## Values of maximum shift of a host atom and gap between filled and empty levels in point defects in crystals that contain molybdenum

The table lists the maximum shift of a host atom and gap between filled and empty levels of 9 point defects in crystals that contain molybdenum, calculated with PBE+D3(BJ) in GPAW 26.7.0.

```
crystal   crystal structure                                               defect  max. shift of a host atom (Å)  gap between filled and empty levels (eV)
WMoTeSe3               P3m1                     H interstitial, cell of 25 atoms                           0.05                                     0.000
Mo4TeSe7                 Pm           Mo vacancy (site 2 of 4), cell of 23 atoms                           0.37                                     0.000
WMoSe2S2               P3m1  Mo vacancy (next to 3 S and 3 Se), cell of 35 atoms                           0.13                                     0.000
MoS2               P6_3/mmc                          S vacancy, cell of 23 atoms                           0.04                                     0.211
WMoSe4                P-6m2           Se vacancy (next to 3 W), cell of 23 atoms                           0.10                                     0.539
W3MoSe7S               P3m1           Se vacancy (site 7 of 7), cell of 35 atoms                           0.09                                     0.599
WMoSeS3                P3m1                   Mo-on-W antisite, cell of 24 atoms                           0.01                                     0.706
WMoSe3S                P3m1                   W-on-Mo antisite, cell of 24 atoms                           0.01                                     0.706
W3MoS8                 Pmm2     Mo-on-W antisite (site 1 of 3), cell of 24 atoms                           0.01                                     0.795
```

Crystals with a larger gap between filled and empty levels generally have a smaller maximum shift of a host atom. One departure from the trend concerns the Se vacancy in WMoSe4 and the H interstitial in WMoTeSe3. The gap between filled and empty levels is 0.539 eV for the Se vacancy in WMoSe4 and 0.000 eV for the H interstitial in WMoTeSe3, while the maximum shift of a host atom is 0.10 Å and 0.05 Å respectively, so the maximum shift of a host atom of the Se vacancy in WMoSe4 is larger.

The Se vacancy in W3MoSe7S is a further exception when compared with the S vacancy in MoS2. Its gap between filled and empty levels is larger, 0.599 eV versus 0.211 eV, but its maximum shift of a host atom is larger, 0.09 Å versus 0.04 Å. A mean gap between filled and empty levels of 0.503 eV applies to the 6 crystals that contain sulfur, while the rest average 0.180 eV.